The table lists shear modulus, transverse speed of sound and volume per atom for 12 crystals of four elements, calculated with MACE-MPA-0 in MACE. The mean atomic mass is not a calculated result. It follows from the formula.

| crystal | structure | shear modulus (GPa) | mean atomic mass (u) | transverse speed of sound (km/s) | volume per atom (Å³) |
|---|---|---|---|---|---|
| Sr2ScNbO6 | Amm2 | 58.81 | 41 | 3.475 | 14.0 |
| RbK3SeS4 | R3m | 6.57 | 46 | 1.693 | 33.0 |
| BeCoNiGe | F-43m | 65.57 | 50 | 2.880 | 10.5 |
| LiGaNi3Cu3 | Amm2 | 45.94 | 55 | 2.419 | 11.7 |
| TiAlNiRu | P4mm | 83.50 | 59 | 3.405 | 13.5 |
| Ba2TaRuO6 | Fm-3m | 69.13 | 65 | 2.970 | 13.8 |
| LiZr2InNi | Cmmm | 29.82 | 73 | 2.149 | 18.7 |
| Ta4NbVN6 | P3 | 81.28 | 79 | 2.595 | 10.9 |
| TaNb5Co4Cu2 | I4/mmm | 45.53 | 84 | 2.177 | 14.5 |
| Bi4TeSeO4 | Cmmm | 23.74 | 111 | 1.602 | 19.8 |
| Cs3RbPb4Br12 | Pm | 5.36 | 114 | 1.069 | 40.2 |
| PdIr3SiGe3 | Pm | 67.71 | 116 | 2.348 | 15.7 |

Transverse speed of sound ranges from 1.069 km/s for Cs3RbPb4Br12 to 3.475 km/s for Sr2ScNbO6. Crystals with a higher shear modulus mostly have a higher transverse speed of sound as well. Against this tendency, the shear modulus of Ta4NbVN6 exceeds that of Sr2ScNbO6 (81.28 GPa against 58.81 GPa), while its transverse speed of sound is lower: 2.595 km/s against 3.475 km/s.